**Crystals that contain molybdenum: mean nearest-neighbour distance, minimum optical phonon frequency and maximum zone-centre phonon frequency without LO shift**

This entry recorded the mean nearest-neighbour distance, minimum optical phonon frequency and maximum zone-centre phonon frequency without LO shift of 11 crystals that contain molybdenum. All values were calculated at the SevenNet-l3i5 level with SevenNet.

```
crystal	mean nearest-neighbour distance (Å)	min. optical phonon at Γ (cm⁻¹)	max. phonon at Γ, no LO shift (cm⁻¹)
Zr2HfTaMo2 (Imm2)	2.86	81.4	305.37
BaMo2As2 (I4/mmm)	2.75	60.2	229.08
Al3Mo2 (Fmmm)	2.66	-104.6	357.23
Al2Mo (CdI2 type)	2.61	38.2	334.29
Hf3Mo2N5 (Immm)	2.22	-59.8	569.60
ZrMo3CN3 (P3m1)	2.19	69.4	602.90
TiMo4N5 (R-3m)	2.15	-122.7	570.06
WMoC (R3m)	2.12	122.2	508.73
RuMoCN (P6_3mc)	2.04	-103.2	623.41
ReMoO6 (Pmm2)	1.87	-140.9	800.71
WMoO6 (Pmm2)	1.85	-179.5	925.27
```

- The highest maximum zone-centre phonon frequency without LO shift was calculated for WMoO6, at 925.27 cm⁻¹, and the lowest maximum zone-centre phonon frequency without LO shift for BaMo2As2, at 229.08 cm⁻¹.
- The table showed a tendency for crystals of larger mean nearest-neighbour distance to have a lower maximum zone-centre phonon frequency without LO shift.
- Not every crystal followed this tendency. ZrMo3CN3, with a mean nearest-neighbour distance of 2.19 Å, had a larger mean nearest-neighbour distance than WMoC (2.12 Å), yet its maximum zone-centre phonon frequency without LO shift of 602.90 cm⁻¹ was higher than the 508.73 cm⁻¹ of WMoC.

A negative entry among the tabulated phonon frequencies marked an imaginary mode and meant that the structure was not stable in this form.